Calculated values: lattice parameter a and formation energy of crystals of space group Pmmm

Calculations with PBE+rVV10L in VASP 6.6.1 supplied the lattice parameter a and formation energy of the 8 crystals of space group Pmmm shown in the table. The mean atomic mass is determined by the formula and is independent of the calculations.

```
crystal    a (Å)  mean atomic mass (u)  formation energy (eV/atom)
MnZnNi2     2.77                  59.4                     -0.1580
NbV2WGe8    3.33                  80.0                     -0.1643
NbWMo2Ge8   3.35                  87.5                     -0.1678
Ta2Al3Ru3   3.09                  93.3                     -0.4196
Hf2NbWGe8   3.39                 101.2                     -0.2423
Ta2NbWGe8   3.38                 101.6                     -0.1920
Ta2Ni3Ru3   3.73                 105.1                     -0.2880
Ta2Co3Ru3   3.75                 105.2                     -0.1974
```

Crystals with a larger lattice parameter a generally have a higher mean atomic mass as well. NbV2WGe8 has a larger lattice parameter a than Ta2Al3Ru3 (3.33 Å against 3.09 Å), yet its mean atomic mass is lower, at 80.0 u against 93.3 u. Of the entries, 3 contain ruthenium. Their lattice parameter a averages 3.52 Å, against 3.24 Å for the others.